# Crystals that contain oxygen: band gaps

This table gives band gaps for 14 crystals that contain oxygen. None of these values are measured. They come from HSE06 calculations carried out in the unnamed plane-wave code. Structural relaxation was done beforehand with PBE. The mean atomic mass is included for reference. It is fixed by the formula, not computed.

```
crystal            structure  mean atomic mass (u)  band gap (eV)
SrTa2PbO6              Fm-3m                  75.3            0.0
SrHf2PbO6               Pmm2                  74.8            4.6
RuBiO3      cubic perovskite                  71.6            0.0
ZrTiPb2O6               P4mm                  64.9            3.8
HfSn3O8                 Immm                  55.2            3.2
NaAgO                    R3m                  49.0            0.0
SrTi2PbO6             P4/mmm                  48.7            3.2
Zr2HfGeO8               Amm2                  46.8            3.9
BaCaNbFeO6             F-43m                  42.2            2.7
MgRh2O4               spinel                  42.0            3.1
Sr4VAlO8                C2/m                  39.7            2.3
KLaTi2O6                Pmm2                  37.0            3.6
TiMn2MoO6                 R3                  35.0            0.0
ScAl2InO6              P-3m1                  31.0            4.4
```

We see no clear trend connecting the mean atomic mass to the band gap here.